The values below are calculated, not measured. They give the energy above the bulk, mean nearest-neighbour distance and minimum direct gap of 6 sheets that contain bismuth, from r2SCAN+rVV10 runs in VASP 6.6.1.

| crystal | form | energy above the bulk (J/m²) | mean nearest-neighbour distance (Å) | minimum direct gap (eV) |
|---|---|---|---|---|
| Bi2Se2S | single layer | 0.29 | 2.87 | 1.5 |
| BiTeI | 3 layers | 0.26 | 3.12 | 1.2 |
| GaBi2SbTe6 | single layer | 0.31 | 2.91 | 0.9 |
| GeBi2Se4 | single layer | 0.34 | 2.81 | 0.6 |
| BiTeCl | 3 layers | 0.33 | 2.97 | 0.6 |
| GeBiSbSe4 | single layer | 0.36 | 2.79 | 0.5 |

The mean nearest-neighbour distance is largest for BiTeI (3.12 Å) and smallest for GeBiSbSe4 (2.79 Å). The table shows a trend. When the mean nearest-neighbour distance is larger, the energy above the bulk is mostly lower. Among the departures from this tendency is BiTeCl. Its mean nearest-neighbour distance of 2.97 Å exceeds the 2.87 Å of Bi2Se2S, whereas its energy above the bulk (0.33 J/m²) is higher than the 0.29 J/m² found for Bi2Se2S.